# Crystals of space group I4mm: elastic constant C33, elastic constant C13 and mean nearest-neighbour distance

The elastic constant C33, elastic constant C13 and mean nearest-neighbour distance of 11 crystals of space group I4mm were computed with PET-OMAD-S in UPET. The table collects the results.

```
crystal	C33 (GPa)	C13 (GPa)	mean nearest-neighbour distance (Å)
TaNbVC3	525.37	138.1	2.1166
Hf2TiNb2N5	531.12	119.2	2.1608
YScInN3	266.02	118.9	2.2571
CaIrSi3	190.84	92.8	2.4925
PtMoSi	312.50	220.6	2.5431
MgGa3Pt	200.84	50.0	2.5808
AlCuAg	154.67	103.8	2.5894
AlIn6As2P5	73.68	39.9	2.6115
CuAgSn	158.10	85.2	2.7196
SrMg2AlIn	68.82	28.2	2.9161
La2Sc2SiSn	122.79	38.9	2.9989
```

In general, a higher elastic constant C33 goes with a smaller mean nearest-neighbour distance, with some exceptions. An exception is Hf2TiNb2N5. Its elastic constant C33 is higher than that of TaNbVC3 (531.12 GPa against 525.37 GPa), but its mean nearest-neighbour distance is larger: 2.1608 Å against 2.1166 Å. The largest mean nearest-neighbour distance in the table is that of La2Sc2SiSn, 2.9989 Å. The smallest is that of TaNbVC3, 2.1166 Å.